### Density of states near the Fermi level and formation energy of crystals of two elements

The table below lists the density of states near the Fermi level and formation energy of 10 crystals of two elements, as calculated with PBE in VASP. The mean atomic mass in the table is not a result of the calculations but follows from the formula.

```json
[
  {"crystal": "LiGa3 (Cu3Au type)", "DOS within 0.2 eV of the Fermi level (states/eV per atom)": 0.38, "formation energy (eV/atom)": -0.19, "mean atomic mass (u)": 54.0},
  {"crystal": "CuAu4 (R-3m)", "DOS within 0.2 eV of the Fermi level (states/eV per atom)": 0.29, "formation energy (eV/atom)": -0.01, "mean atomic mass (u)": 170.3},
  {"crystal": "Pt3Bi2 (P-3m1)", "DOS within 0.2 eV of the Fermi level (states/eV per atom)": 0.55, "formation energy (eV/atom)": -0.15, "mean atomic mass (u)": 200.6},
  {"crystal": "FePd9 (P-6m2)", "DOS within 0.2 eV of the Fermi level (states/eV per atom)": 1.61, "formation energy (eV/atom)": 0.00, "mean atomic mass (u)": 101.4},
  {"crystal": "Ta3Sb2 (R-3m)", "DOS within 0.2 eV of the Fermi level (states/eV per atom)": 0.60, "formation energy (eV/atom)": -0.02, "mean atomic mass (u)": 157.3},
  {"crystal": "AlRh (CsCl type)", "DOS within 0.2 eV of the Fermi level (states/eV per atom)": 0.28, "formation energy (eV/atom)": -1.08, "mean atomic mass (u)": 64.9},
  {"crystal": "MgAl2 (Cmcm)", "DOS within 0.2 eV of the Fermi level (states/eV per atom)": 0.41, "formation energy (eV/atom)": 0.01, "mean atomic mass (u)": 26.1},
  {"crystal": "TaW2 (Fmmm)", "DOS within 0.2 eV of the Fermi level (states/eV per atom)": 0.46, "formation energy (eV/atom)": -0.07, "mean atomic mass (u)": 182.9},
  {"crystal": "BaAl4 (I4/mmm)", "DOS within 0.2 eV of the Fermi level (states/eV per atom)": 0.27, "formation energy (eV/atom)": -0.24, "mean atomic mass (u)": 49.1},
  {"crystal": "Pd2Si (P-62m)", "DOS within 0.2 eV of the Fermi level (states/eV per atom)": 0.21, "formation energy (eV/atom)": -0.69, "mean atomic mass (u)": 80.3}
]
```

- For most entries, a higher formation energy is accompanied by a higher density of states near the Fermi level.
- This does not hold for CuAu4 and Pt3Bi2. The formation energy of CuAu4 is higher (−0.01 eV/atom against −0.15 eV/atom), but its density of states near the Fermi level is lower (0.29 states/eV per atom against 0.55 states/eV per atom).
- The lowest density of states near the Fermi level is obtained for Pd2Si, with 0.21 states/eV per atom, and the highest for FePd9, with 1.61 states/eV per atom.